### Point defects in crystals that contain gallium: outward shift of the neighbours, maximum shift of a host atom and defect formation energy

Below are outward shift of the neighbours, maximum shift of a host atom and defect formation energy of 9 point defects in crystals that contain gallium, calculated with PET-OMAD-S using UPET.

```
crystal     crystal structure                                                                                                defect  mean outward shift of neighbours (Å)  max. shift of a host atom (Å)  defect formation energy (eV)
GaInAs2                   R3m                                                                   As-on-Ga antisite, cell of 28 atoms                                  0.09                           0.15                           1.7
AlGa2InSb4               Pmm2  Ga-on-Sb antisite (next to 2 Al and 2 Ga), −1.6% biaxial strain in the (001) plane, cell of 32 atoms                                 −0.18                           0.22                           1.5
Ga3Sb2As                I-4m2                                                           Ga vacancy (next to 4 Sb), cell of 29 atoms                                 −0.43                           0.45                           1.8
LaGa3Cu                  I4mm                                                            Ga vacancy (5-fold site), cell of 24 atoms                                 −0.13                           0.16                           1.2
K2Ga3                  I4/mmm                                                            Ga vacancy (5-fold site), cell of 29 atoms                                 −0.47                           2.22                           0.7
Ti2AlGa                  Cmmm                                                                   Ga-on-Al antisite, cell of 32 atoms                                  0.00                           0.02                          −0.2
Al5GaAs6                 Pmm2                                                            Al vacancy (site 3 of 3), cell of 23 atoms                                 −0.20                           0.33                           3.7
Ga2Cu                  P4/mmm                                                                          Cu vacancy, cell of 23 atoms                                 −0.06                           0.12                           0.1
GaIn3P4                  Amm2                                                                    P-on-Ga antisite, cell of 32 atoms                                 −0.07                           0.12                           2.2
```

The Ga vacancy in K2Ga3 tops the table in maximum shift of a host atom with 2.22 Å, while the Ga-on-Al antisite in Ti2AlGa sits at the bottom with 0.02 Å. Crystals with a larger maximum shift of a host atom mostly have a smaller outward shift of the neighbours. The As-on-Ga antisite in GaInAs2 breaks the pattern relative to the Cu vacancy in Ga2Cu, with a larger maximum shift of a host atom (0.15 Å vs 0.12 Å) but a larger outward shift of the neighbours (0.09 Å vs −0.06 Å).

Only neutral defects are considered, and their energies assume atoms are exchanged with the pure elements.